Below are the calculated defect formation energy and gap between filled and empty levels of 14 point defects in crystals that contain zinc. All values come from PBEsol calculations in Quantum ESPRESSO 7.5.

| crystal | crystal structure | defect | defect formation energy (eV) | gap between filled and empty levels (eV) |
|---|---|---|---|---|
| MgZn3O4 | P3m1 | O vacancy (site 3 of 4), cell of 31 atoms | 5.3 | 0.93 |
| Zn6Se5S | Cm | S-on-Zn antisite (site 3 of 6), cell of 24 atoms | 3.3 | 0.60 |
| MgZnCdO3 | P3m1 | O vacancy (next to 3 Cd and 3 Zn), cell of 23 atoms | 3.3 | 0.90 |
| ZnCd2SeS2 | P3m1 | S vacancy (site 3 of 4), cell of 35 atoms | 2.9 | 0.61 |
| MgZnTe2 | P3m1 | Te-on-Zn antisite, cell of 36 atoms | 2.3 | 0.75 |
| Zn2GeSnO6 | R3 | Sn-on-Zn antisite (site 2 of 2), cell of 40 atoms | 2.2 | 0.41 |
| HgZnTe2 | P3m1 | Te-on-Hg antisite, cell of 36 atoms | 1.7 | 0.03 |
| MgZn4CdO6 | P2/m | Cd-on-Zn antisite (site 2 of 2), cell of 24 atoms | 1.3 | 0.47 |
| Zn6Te2SeS3 | Pmm2 | Li interstitial, cell of 25 atoms | 0.5 | 0.00 |
| ZnCdSe2 | P-4m2 | Cd-on-Zn antisite, +3% biaxial strain in the (001) plane, cell of 32 atoms | 0.1 | 0.67 |
| ZnAl2O4 | spinel | Al-on-Zn antisite, cell of 28 atoms | −0.3 | 0.00 |
| Zn3CdO4 | P3m1 | Li interstitial, cell of 33 atoms | −1.3 | 0.00 |
| Zn2AlGa3O8 | R-3m | Al-on-Ga antisite, cell of 28 atoms | −2.9 | 2.89 |
| Mg4ZnO5 | R-3m | Mg-on-Zn antisite, cell of 40 atoms | −2.9 | 3.61 |

For these crystals, the gap between filled and empty levels and the defect formation energy appear unrelated. Only neutral defects are considered, and their energies assume exchange of atoms with the pure elements.